For 16 point defects in crystals that contain iron I computed the density of states near the Fermi level, distance to the site's neighbours, maximum atomic spin moment and change in volume per atom with PBE in VASP 6.6.1, and the results are collected in the table below.

| crystal | crystal structure | defect | DOS within 0.4 eV of the Fermi level (states/eV per atom) | mean distance to neighbours (Å) | max. spin moment of an atom (μB) | change in volume (%) |
|---|---|---|---|---|---|---|
| CrFeTe2 | P3m1 | 16.7% In | 0.7 | 3.510 | 3.4 | 6.4 |
| Fe7Ni | Im-3m | Au-doped, cell of 32 atoms | 0.9 | 2.573 | 2.6 | 2.4 |
| Fe | bcc | 6.25% Ni | 0.9 | 2.471 | 2.4 | 1.6 |
| TiFeSb | half-Heusler | Zr-doped, cell of 24 atoms | 0.9 | 2.640 | 1.3 | 1.4 |
| Fe2Ni | I4/mmm | 20% Cu | 0.8 | 2.525 | 2.5 | 0.7 |
| FeNiPt2 | P4/mmm | 12.5% Mn | 0.9 | 2.710 | 3.7 | 0.3 |
| HfFe2 | cubic Laves | 12.5% Zr | 0.8 | 2.935 | 1.9 | 0.3 |
| FePd3 | Cu3Au type | Ga-doped, cell of 32 atoms | 1.0 | 2.769 | 3.3 | 0.2 |
| Fe3Co2Ni | P-3m1 | Cu-doped, cell of 36 atoms | 1.0 | 2.480 | 2.8 | 0.2 |
| FeNi3 | Cu3Au type | Mn-doped, cell of 32 atoms | 0.9 | 2.525 | 3.3 | 0.2 |
| FeCo3Ni3Pt | P4mm | 8.33% Cu, −1.5% biaxial strain in the (001) plane | 1.1 | 2.531 | 2.7 | 0.2 |
| Fe3Ni2 | P4/mmm | 25% Co | 0.9 | 2.516 | 2.6 | 0.1 |
| Fe2As | P4/nmm | 25% Ge | 1.0 | 2.504 | 2.5 | 0.1 |
| TaFeNiPt | P4mm | 25% Pd | 1.0 | 2.778 | 2.9 | -0.1 |
| FeSe | NiAs type | 6.25% As | 1.1 | 2.522 | 2.4 | -0.3 |
| ErYFe4 | F-43m | Zr-doped, cell of 24 atoms | 1.4 | 2.997 | 2.4 | -1.0 |

The change in volume per atom is largest for CrFeTe2 with 16.7% In, at 6.4 %, and smallest for Zr-doped ErYFe4, at -1.0 %. Crystals with a higher density of states near the Fermi level tend to have a smaller change in volume per atom, though the trend is not strict. The trend breaks for Au-doped Fe7Ni relative to HfFe2 with 12.5% Zr, where a higher density of states near the Fermi level (0.9 states/eV per atom rather than 0.8 states/eV per atom) comes with a change in volume per atom that is larger, namely 2.4 % rather than 0.3 %.